Table of calculated volume per atom and minimum direct gap for crystals that contain lithium

Calculations with PBEsol+D3 in SIESTA were carried out for 15 crystals that contain lithium. The table gives the resulting volume per atom and minimum direct gap. The mean atomic mass is obtained from the composition and does not depend on the calculations.

```
crystal	mean atomic mass (u)	volume per atom (Å³)	minimum direct gap (eV)
LiIO4 (I4_1/a)	33	11.780	1.0
LiMgAs (half-Heusler)	35	19.205	1.8
LiZnN (half-Heusler)	29	9.368	0.8
NaLiS2 (P3m1)	24	18.459	1.1
Li2Se (antifluorite)	31	17.050	3.5
Li2Ag2I2O (I4/mmm)	71	20.350	2.1
LiNO2 (Imm2)	13	9.823	2.1
LiO (P-62m)	11	7.926	2.7
CsLiSO4 (P6_3)	34	16.083	5.6
LiInS2 (R-3m)	46	18.112	1.7
NaLiMg2F6 (Amm2)	19	10.415	6.9
Li2S (antifluorite)	15	14.839	4.4
LiGaTe2 (I-42d)	83	28.603	1.8
LiInO2 (R-3m)	38	10.809	2.5
Li2S (P6_3/mmc)	15	15.093	3.4
```

There is a general tendency for the volume per atom to be larger in crystals with a higher mean atomic mass. The tendency does not hold for LiInO2 and NaLiS2: with 38 u the mean atomic mass of LiInO2 is higher than the 24 u of NaLiS2, while the volume per atom of LiInO2, 10.809 Å³, is smaller than that of NaLiS2, 18.459 Å³. Another exception is found for LiZnN and Li2S (antifluorite). Although LiZnN has the higher mean atomic mass, at 29 u against 15 u, its volume per atom of 9.368 Å³ is smaller than the 14.839 Å³ obtained for Li2S (antifluorite).